Calculated elastic constant C44, bulk modulus and minimum optical phonon frequency of crystals that contain magnesium

We report here the elastic constant C44, bulk modulus and minimum optical phonon frequency of 9 crystals that contain magnesium. Each value comes from a rev-vdW-DF2 calculation run in VASP 6.6.1.

| crystal | structure | C44 (GPa) | bulk modulus (GPa) | min. optical phonon at Γ (cm⁻¹) |
|---|---|---|---|---|
| MgCl2 | CdI2 type | 5.49 | 23 | 158.6 |
| MgCl2 | R-3m | 5.94 | 24 | 156.5 |
| Sr2MgS3 | P-3m1 | 41.70 | 58 | 91.5 |
| MgI2 | CdI2 type | 5.95 | 18 | 65.4 |
| MgZnCl4 | P-4m2 | 9.84 | 18 | 50.0 |
| MgGa2Se4 | R-3m | 12.24 | 34 | 32.8 |
| Mg2Al2Te2S3 | P-3m1 | 13.64 | 36 | 31.9 |
| Mg2Ga2Te2S3 | P-3m1 | 14.81 | 36 | 30.2 |
| Mg2In2Te2S3 | P-3m1 | 12.56 | 32 | 20.0 |

When the crystals are compared pairwise, the one with the higher bulk modulus mostly has the higher elastic constant C44 too. Not every pair follows the rule. For MgCl2 (R-3m) the bulk modulus is 24 GPa and for MgZnCl4 it is 18 GPa, yet the elastic constant C44 of MgCl2 (R-3m) (5.94 GPa) is lower than that of MgZnCl4 (9.84 GPa). The highest elastic constant C44 in the table belongs to Sr2MgS3, at 41.70 GPa, and the lowest to MgCl2 (CdI2 type), at 5.49 GPa.

Whether each of these crystals can be made is not answered by calculations of this type, and some exist only on paper.